## Computed bulk modulus and maximum zone-centre phonon frequency without LO shift of crystals of space group Pmmm

I ran MACE-MPA-0+D3(BJ) calculations in MACE for 6 crystals of space group Pmmm, and the table gives the resulting bulk modulus and maximum zone-centre phonon frequency without LO shift.

```
crystal      bulk modulus (GPa)  max. phonon at Γ, no LO shift (cm⁻¹)
TiSiO4                    242.2                                890.85
Si2GeSnO8                 235.2                                928.82
SiGe2SnO8                 219.3                                851.55
TaSbO5                    184.4                                912.26
BaSrHfTiO6                172.1                                773.51
Cs2Sn2I3Br3                19.6                                122.04
```

At the upper end of the maximum zone-centre phonon frequency without LO shift values is Si2GeSnO8 with 928.82 cm⁻¹. At the lower end is Cs2Sn2I3Br3 with 122.04 cm⁻¹. Crystals with a higher maximum zone-centre phonon frequency without LO shift tend to have a higher bulk modulus as well, although the trend is not strict. This does not hold for Si2GeSnO8 and TiSiO4. Although the maximum zone-centre phonon frequency without LO shift of Si2GeSnO8 is higher (928.82 cm⁻¹ compared with 890.85 cm⁻¹), its bulk modulus is lower (235.2 GPa compared with 242.2 GPa).